Below are lattice parameter b and lattice parameter a for 14 crystals of space group Ama2 that contain arsenic. The values come from r2SCAN calculations run in VASP.

```
crystal,b (Å),a (Å)
MgGeSbAs,8.67,8.75
Zn2SnPbSb2As2,8.69,8.65
Cd2SiSnAs4,8.50,8.52
MgZnSn2As4,8.42,8.42
Zn2SnPbAs4,8.37,8.36
ZnSnAs2,8.30,8.30
ZnBePb2As4,8.25,8.23
Zn2GeSnAs4,8.15,8.17
Al2Ga2SbAs2P,8.13,8.12
Zn2SiSnAs4,8.10,8.11
ZnGeAs2,8.01,8.04
MgGa2SiAs4,8.03,8.00
Zn2SiGeAs4,7.97,7.98
ZnSiAs2,7.91,7.92
```

As a rule, where the lattice parameter b is larger, the lattice parameter a is larger too. The tendency does not always hold. For Zn2SnPbSb2As2, the lattice parameter b is larger than for MgGeSbAs (8.69 Å against 8.67 Å), and still its lattice parameter a is smaller (8.65 Å against 8.75 Å). Of the crystals listed, 3 contain antimony. For them the lattice parameter a averages 8.51 Å. The remaining crystals average 8.19 Å.